# Table of maximum zone-centre phonon frequency without LO shift and volume per atom for crystals of four elements

Listed here are 11 crystals of four elements with their maximum zone-centre phonon frequency without LO shift and volume per atom, calculated at the PET-MAD-S 1.6 level using UPET.

```
crystal,structure,"max. phonon at Γ, no LO shift (cm⁻¹)",volume per atom (Å³)
Cd3SnTe2Se2,Pmmm,133,26.598
ZnSn4Te4Se,I4mm,145,29.965
La2Pd3IrPb4,P4mm,177,23.979
Zn3Pb2Te4Se,Imm2,195,33.571
BaPd2GeP,P4mm,229,20.338
TiAgPdSi,F-43m,245,15.043
HfW2SnSe8,C2/m,251,24.612
Ca4Li2ZnCd,R-3m,269,27.619
Li2TaNbS6,R3,460,19.147
TaNb3As2N2,Cm,494,14.037
ZrHfNb2N4,Pmm2,668,11.190
```

- Among these crystals, the volume per atom reaches its maximum of 33.571 Å³ for Zn3Pb2Te4Se and its minimum of 11.190 Å³ for ZrHfNb2N4.
- The table shows a general trend of lower maximum zone-centre phonon frequencies without LO shift in crystals with larger volumes per atom.
- Compared with Cd3SnTe2Se2, Zn3Pb2Te4Se has a larger volume per atom, 33.571 Å³ against 26.598 Å³. Its maximum zone-centre phonon frequency without LO shift, however, is higher: 195 cm⁻¹ for Zn3Pb2Te4Se and 133 cm⁻¹ for Cd3SnTe2Se2.
- Of the crystals in the table, 3 contain zinc. Their mean volume per atom is 30.385 Å³, compared with 19.368 Å³ for the remaining ones.